We ran SevenNet-0 calculations in SevenNet 0.13.0 for 17 crystals of space group R3. The table shows the resulting bulk modulus, elastic constant C33 and mean nearest-neighbour distance.

| crystal | bulk modulus (GPa) | C33 (GPa) | mean nearest-neighbour distance (Å) |
|---|---|---|---|
| Li2TaNbSe6 | 33.85 | 61.59 | 2.5179 |
| Si5Sn3 | 47.55 | 74.05 | 2.4890 |
| GaIn2BiS6 | 66.87 | 87.43 | 2.5434 |
| Si14GeSn | 63.86 | 89.41 | 2.3774 |
| Ga5InP6 | 72.49 | 127.78 | 2.3969 |
| Li7HfO6 | 76.53 | 128.38 | 1.9578 |
| LaFe2BiO6 | 98.80 | 133.74 | 2.0850 |
| ZnHgSn2O6 | 120.19 | 134.04 | 2.0947 |
| LiHf2InO6 | 107.11 | 139.64 | 2.0602 |
| LaScIn2O6 | 131.54 | 162.88 | 2.1489 |
| BaCaScNbO6 | 132.45 | 187.84 | 2.1399 |
| Li2NbOsO6 | 114.93 | 202.27 | 1.9792 |
| Sc3InO6 | 163.71 | 221.46 | 2.0903 |
| Co8Si3Ge5 | 165.88 | 249.06 | 2.3407 |
| Sc3AlO6 | 181.30 | 255.31 | 1.9927 |
| AlGaO3 | 178.89 | 284.67 | 1.8955 |
| TaWMoN3 | 317.25 | 599.94 | 2.1975 |

The elastic constant C33 ranges from 61.59 GPa for Li2TaNbSe6 to 599.94 GPa for TaWMoN3. A higher elastic constant C33 mostly goes with a higher bulk modulus here. Li2NbOsO6 breaks the pattern when set beside LaScIn2O6. Its elastic constant C33 is higher (202.27 GPa against 162.88 GPa). Its bulk modulus, however, is lower (114.93 GPa against 131.54 GPa).